This memo collects calculated minimum direct gap and effective hole mass for 19 crystals that contain scandium. The calculations were run with r2SCAN in VASP 6.6.1. Unlike the other columns, the mean atomic mass comes from the formula alone, not from the calculations.

```
crystal     structure  minimum direct gap (eV)  mean atomic mass (u)  hole mass (mₑ)
ScAl2GaO6       P-3m1                     4.14                 26.46            0.91
ScIn2N3          P3m1                     1.01                 52.77            0.49
LaSc4InN6        C2/m                     1.79                 43.13            0.58
ScAl2BiO6          R3                     3.53                 40.39            1.64
Sc5Al3N8         R-3m                     1.96                 26.11            0.45
LaYSc2O6       P4/mmm                     3.04                 41.37            0.73
ScSbO4           Cmmm                     2.25                 38.45            1.69
ScAlO3            R3c                     5.35                 23.99            1.13
Sc2O3           P-3m1                     4.42                 27.58            0.84
Sc3In3WO12         R3                     3.46                 45.01            1.91
RbScTi2O6       I-42m                     2.32                 32.22            1.11
YSc2GaN4         R-3m                     1.84                 38.07            0.63
LaScO3           C2/m                     3.58                 46.37            1.70
ScAl3In2N6       P3m1                     1.11                 36.63            0.67
ScIn2N3         P-3m1                     1.62                 52.77            0.43
YSc4N5           C2/m                     1.19                 33.88            0.36
LaScCdO4         I4mm                     2.06                 51.47            0.99
YSc2Ga2N5        Imm2                     1.45                 38.83            0.44
Sc4InN5        I4/mmm                     0.61                 36.47            0.39
```

The minimum direct gap and the effective hole mass mostly move in the same direction. A crystal with a larger minimum direct gap usually also has a larger effective hole mass. Comparing Sc2O3 with ScSbO4 shows an exception. The minimum direct gap of Sc2O3 is larger (4.42 eV against 2.25 eV), while its effective hole mass is smaller (0.84 mₑ against 1.69 mₑ).

In the comparison of Sc5Al3N8 with ScAl3In2N6, the tendency is broken as well. The minimum direct gap is 1.96 eV for Sc5Al3N8 and 1.11 eV for ScAl3In2N6, so Sc5Al3N8 has the larger minimum direct gap. The effective hole mass of Sc5Al3N8 is still smaller, with 0.45 mₑ against 0.67 mₑ. Of the crystals in the table, Sc3In3WO12 has the largest effective hole mass, at 1.91 mₑ, and YSc4N5 has the smallest, at 0.36 mₑ. Of the crystals in the table, 10 contain oxygen. Their mean effective hole mass is 1.26 mₑ, while the remaining crystals average 0.49 mₑ.